Crystals that contain carbon: calculated mean nearest-neighbour distance and Grüneisen parameter

The table below lists the mean nearest-neighbour distance and Grüneisen parameter of 6 crystals that contain carbon, all of which were calculated with PET-OMAD-S in UPET.

```json
[
  {"crystal": "ZrWC2 (P-6m2)", "mean nearest-neighbour distance (Å)": 2.23, "Grüneisen parameter at 300 K": 1.789},
  {"crystal": "Y3TlC (Pm-3m)", "mean nearest-neighbour distance (Å)": 2.63, "Grüneisen parameter at 300 K": 1.102},
  {"crystal": "Ge5C (I-4m2)", "mean nearest-neighbour distance (Å)": 2.26, "Grüneisen parameter at 300 K": 0.780},
  {"crystal": "TaSiC2 (P-4m2)", "mean nearest-neighbour distance (Å)": 1.96, "Grüneisen parameter at 300 K": 0.629},
  {"crystal": "MoSi3C4 (P3m1)", "mean nearest-neighbour distance (Å)": 1.90, "Grüneisen parameter at 300 K": 0.437},
  {"crystal": "TaSi2C3 (I-4m2)", "mean nearest-neighbour distance (Å)": 1.94, "Grüneisen parameter at 300 K": 0.327}
]
```

- Among these crystals, Y3TlC has the largest mean nearest-neighbour distance, at 2.63 Å, while MoSi3C4 has the smallest, at 1.90 Å.
- As the mean nearest-neighbour distance becomes larger, the Grüneisen parameter generally becomes larger as well, though a few crystals may depart from this pattern.
- The comparison between Y3TlC and ZrWC2 runs the other way. Although the mean nearest-neighbour distance of Y3TlC is larger, at 2.63 Å against 2.23 Å, its Grüneisen parameter is smaller, at 1.102 against 1.789.